Calculated values (PBEsol, VASP) of the elastic constant C44, elastic constant C33 and heat capacity at 300 K are tabulated for 9 crystals of space group P-6m2.

| crystal | C44 (GPa) | C33 (GPa) | isobaric heat capacity at 300 K (J/(K·mol of atoms)) |
|---|---|---|---|
| BaAgAs | 24 | 80.37 | 24.9 |
| BaLiAs | 18 | 80.58 | 23.5 |
| SiSn | 27 | 138.37 | 22.4 |
| Al2CuPt | 62 | 281.43 | 23.9 |
| Al2NiCu | 82 | 286.78 | 23.3 |
| Al2CuIr | 69 | 299.02 | 23.6 |
| SiC | 103 | 533.86 | 14.4 |
| NiIr3 | 92 | 550.44 | 25.1 |
| NiRu3 | 129 | 560.10 | 24.0 |

No clear relation between the heat capacity at 300 K and the elastic constant C33 is seen in this table. BaAgAs and NiIr3 have nearly the same heat capacity at 300 K (24.9 J/(K·mol of atoms) and 25.1 J/(K·mol of atoms)) but clearly different elastic constants C33 (80.37 GPa and 550.44 GPa). Heat capacity at 300 K: maximum for NiIr3 (25.1 J/(K·mol of atoms)), minimum for SiC (14.4 J/(K·mol of atoms)).